A table of band gaps for crystals of space group I4/mcm that contain oxygen

We calculated the band gaps of 12 crystals of space group I4/mcm that contain oxygen with r2SCAN in VASP 6.6.1 and list the results below. The calculations rest on structures relaxed earlier with PBE. The column of mean atomic mass is fixed by the composition and does not depend on the calculations.

| crystal | mean atomic mass (u) | band gap (eV) |
|---|---|---|
| RbBa4Sb3O | 112.90 | 1.184 |
| MgSnO3 | 38.20 | 2.058 |
| MnCdO3 | 43.07 | 0.661 |
| CaIrO3 | 56.06 | 0.000 |
| SrTiO3 | 36.70 | 2.265 |
| SrRuO3 | 47.34 | 0.000 |
| MgTiO3 | 24.03 | 2.525 |
| CaTiO3 | 27.19 | 2.652 |
| ScAlO3 | 23.99 | 3.197 |
| CaRuO3 | 37.83 | 0.000 |
| LaGaO3 | 51.33 | 3.886 |
| SrHfO3 | 62.82 | 4.594 |

Along the series MgTiO3 2.525 eV, CaTiO3 2.652 eV, SrTiO3 2.265 eV, only one element changes, moving down a group, but the band gap does not change in one direction. No consistent trend links the mean atomic mass to the band gap here. A mean band gap of 0.884 eV is found for the 3 crystals that contain calcium, compared with 2.263 eV for all others.